A look at the density, band gap, volume per atom and lattice parameter c of crystals of space group P2_1/m that contain oxygen

What follows is a table of density, band gap, volume per atom and lattice parameter c for 6 crystals of space group P2_1/m that contain oxygen, all of it calculated with PBE+D3(BJ) in Quantum ESPRESSO.

| crystal | density (g/cm³) | band gap (eV) | volume per atom (Å³) | c (Å) |
|---|---|---|---|---|
| AuSO3 | 6.564 | 0.28 | 14.02 | 7.8509 |
| CuSO3 | 3.942 | 0.47 | 12.10 | 7.1305 |
| AgSO3 | 4.870 | 1.37 | 12.82 | 7.5511 |
| CdBiClO2 | 6.774 | 2.97 | 19.07 | 7.5968 |
| SbAsO4 | 4.853 | 3.22 | 14.87 | 5.3305 |
| RbHO | 3.337 | 3.24 | 17.00 | 6.0394 |

- The volume per atom and the band gap largely move in step: the larger the one, the larger the other, as a rule.
- AuSO3 and CuSO3 break the pattern. With 14.02 Å³, AuSO3 has the larger volume per atom (against 12.10 Å³ for CuSO3), while its band gap of 0.28 eV is smaller than the 0.47 eV of CuSO3.
- Here only one element changes, going down a group, and the volume per atom climbs at each step: CuSO3 12.10 Å³, AgSO3 12.82 Å³, AuSO3 14.02 Å³.
- The volumes per atom range from 12.10 Å³ for CuSO3 up to 19.07 Å³ for CdBiClO2.

With PBE+D3(BJ), calculated band gaps usually come out smaller than the measured values.